Results for crystals of space group Cm: Young's modulus and minimum optical phonon frequency

The table below lists the Young's modulus and minimum optical phonon frequency of 11 crystals of space group Cm, calculated with PET-MAD-S 1.6 in UPET.

| crystal | Young's modulus (GPa) | min. optical phonon at Γ (cm⁻¹) |
|---|---|---|
| Sn2Bi2Te5 | 35.44 | 10.9 |
| Cu4I3Cl | 38.62 | 29.6 |
| Zn6Te5Se | 62.94 | 46.1 |
| AlGaIn4As6 | 76.43 | 45.4 |
| Al2GaSb2P | 86.15 | 66.2 |
| AlGa3Sb2N2 | 101.81 | 59.4 |
| Al5As4P | 103.53 | 90.1 |
| Ba2Sn2N3F3 | 109.95 | 53.8 |
| In6AsN5 | 116.85 | 51.0 |
| W2MoN3 | 330.23 | 117.6 |
| NbMoN2 | 453.35 | 125.5 |

On the whole, the Young's modulus tends to rise with the minimum optical phonon frequency. Al2GaSb2P and In6AsN5 go against this tendency. Al2GaSb2P has the higher minimum optical phonon frequency (66.2 cm⁻¹ against 51.0 cm⁻¹), yet its Young's modulus is lower (86.15 GPa against 116.85 GPa). At 125.5 cm⁻¹, the minimum optical phonon frequency of NbMoN2 is the highest in the set. At the other end, Sn2Bi2Te5 has a minimum optical phonon frequency of 10.9 cm⁻¹.